Calculated volume per atom and density for crystals of space group P-6m2 that contain carbon

The volume per atom and density of 12 crystals of space group P-6m2 that contain carbon follow. They were calculated with UPET, using PET-OMat-S. The mean atomic mass is taken directly from the formula.

```
crystal    volume per atom (Å³)  density (g/cm³)  mean atomic mass (u)
ScTaInC                    16.9              8.7                 88.18
ZrTiWC                     15.0              9.3                 83.74
W2MoC3                     10.5             13.1                 83.28
NbWMoC3                    10.9             10.4                 68.12
Zr4AlCdC2                  18.0              6.1                 66.04
ZrMoC2                     11.4              7.7                 52.80
InBC                       12.4              6.1                 45.88
TaVBe2C2                    8.7              8.7                 45.66
VMnC2                       8.5              6.4                 32.48
ZnBC                       10.0              4.9                 29.40
KZnCO3F                    13.1              3.3                 26.21
Al2CO                      10.7              3.2                 20.49
```

The density ranges from 3.2 g/cm³ for Al2CO to 13.1 g/cm³ for W2MoC3. In most cases a higher mean atomic mass goes with a higher density. This is a tendency, not a law. An exception: Zr4AlCdC2 has a higher mean atomic mass than TaVBe2C2 (66.04 u against 45.66 u). Its density is lower all the same (6.1 g/cm³ against 8.7 g/cm³). For Zr4AlCdC2 the mean atomic mass is higher than for TaVBe2C2. The density of Zr4AlCdC2 is nonetheless lower. This follows from the volumes per atom, 18.0 Å³ for Zr4AlCdC2 and 8.7 Å³ for TaVBe2C2. Split the table. The 3 crystals that contain tungsten average 10.9 g/cm³ in density. The others average 6.1 g/cm³.